Crystals that contain germanium: band gaps

Calculations with HSE06 in VASP 6.6.1 gave the band gaps of the 10 crystals that contain germanium in this table. Structures: relaxed with rev-vdW-DF2 before the calculations reported here. The mean atomic mass needs no calculation of the crystal. The formula gives it.

| crystal | structure | mean atomic mass (u) | band gap (eV) |
|---|---|---|---|
| BeGeF4 | Pnma | 26 | 6.6 |
| Sc2Ge2O5 | P-3m1 | 35 | 1.7 |
| MnGeO3 | R-3 | 35 | 1.0 |
| GeC | P-6m2 | 42 | 2.2 |
| Ge2SeS | Pmn2_1 | 64 | 1.3 |
| Sc2GeSb2Se7 | P-3m1 | 80 | 0.7 |
| Ge2TeSe | Pmc2_1 | 88 | 0.8 |
| ScGe2BiSb2Te8 | R3m | 119 | 0.4 |
| Ge2Bi3SbTe8 | Cm | 137 | 0.6 |
| GeBi3SbTe7 | P3m1 | 143 | 0.6 |

BeGeF4 has the largest band gap in the table, 6.6 eV. ScGe2BiSb2Te8 has the smallest band gap, 0.4 eV. As a tendency, the band gap is smaller where the mean atomic mass is higher. GeC and MnGeO3 go against it. Although the mean atomic mass of GeC (42 u) is higher than that of MnGeO3 (35 u), its band gap (2.2 eV) is larger than the 1.0 eV of MnGeO3.